**Mean nearest-neighbour distance and surface energy of films with (11-20) faces**

Using SevenNet at the SevenNet-0 level, the mean nearest-neighbour distance and surface energy were computed for 13 films with (11-20) faces, and the table below reports them.

```
crystal             crystal structure    film  mean nearest-neighbour distance (Å)  surface energy (J/m²)
CoNiSi4(11-20)                   R-3m   3.8 Å                               2.2849                  1.071
HfTiC(11-20)                      R3m   4.7 Å                               2.0655                  2.326
ScAlInN3(11-20)                  P3m1   4.7 Å                               2.0412                  1.841
Zr3Hf(11-20)                    P-6m2   9.5 Å                               2.9465                  1.587
Ti2CoNi2Si4(11-20)               P3m1   3.8 Å                               2.3018                  1.455
AlInCu2O4(11-20)                P-3m1   7.7 Å                               1.8882                  0.588
InN(11-20)                   wurtzite   7.1 Å                               2.1193                  1.171
YAlO3(11-20)                     R-3c  10.5 Å                               1.9512                  1.194
RbSrCO3F(11-20)                 P-6m2  10.5 Å                               1.8565                  0.423
NiCu3(11-20)                     R-3m   5.0 Å                               2.4264                  1.636
Hf2TiCN2(11-20)                  P3m1   7.9 Å                               2.1161                  2.471
CdHgS2(11-20)                    P3m1   4.2 Å                               2.4748                  0.160
ZrNbC2(11-20)                    R-3m   4.8 Å                               2.2091                  2.993
```

In this table, surface energy and mean nearest-neighbour distance show no clear relation to each other. Of the crystals in the table, ZrNbC2(11-20) has the highest surface energy, at 2.993 J/m², and CdHgS2(11-20) the lowest surface energy, at 0.160 J/m². For the 3 entries that contain oxygen, the surface energy averages 0.735 J/m², compared with 1.671 J/m² for all other entries.